## Mean nearest-neighbour distance and density for a set of crystals of four elements

Table contents: mean nearest-neighbour distance and density of 9 crystals of four elements, from PBEsol calculations performed with VASP. Unlike the other columns, the mean atomic mass follows from the chemical formula rather than from calculation.

| crystal | mean atomic mass (u) | mean nearest-neighbour distance (Å) | density (g/cm³) |
|---|---|---|---|
| TiCu2WO6 (R-3) | 45.5 | 1.9479 | 7.3 |
| ZnIn4NiO8 (F-43m) | 50.8 | 2.0531 | 6.7 |
| LaScAu2O4 (C2/m) | 80.2 | 2.0574 | 8.2 |
| Sr2TiSnO6 (Fm-3m) | 43.8 | 2.1263 | 5.8 |
| Ba2SrNb3O9 (Cmmm) | 52.3 | 2.1909 | 6.5 |
| Ag2HgSnTe4 (Amm2) | 130.7 | 2.7343 | 6.6 |
| Ag5IBrCl3 (Imm2) | 85.3 | 2.7376 | 6.4 |
| HgPbTeSe (P4/mmm) | 153.6 | 2.9511 | 9.0 |
| Cs4CdPb3Br12 (Im-3m) | 111.2 | 3.0888 | 4.8 |

In most cases the mean nearest-neighbour distance is larger where the mean atomic mass is higher. Compared with Sr2TiSnO6, ZnIn4NiO8 has a higher mean atomic mass (50.8 u against 43.8 u), while its mean nearest-neighbour distance is smaller (2.0531 Å against 2.1263 Å). The largest mean nearest-neighbour distance is found for Cs4CdPb3Br12, the smallest mean nearest-neighbour distance for TiCu2WO6.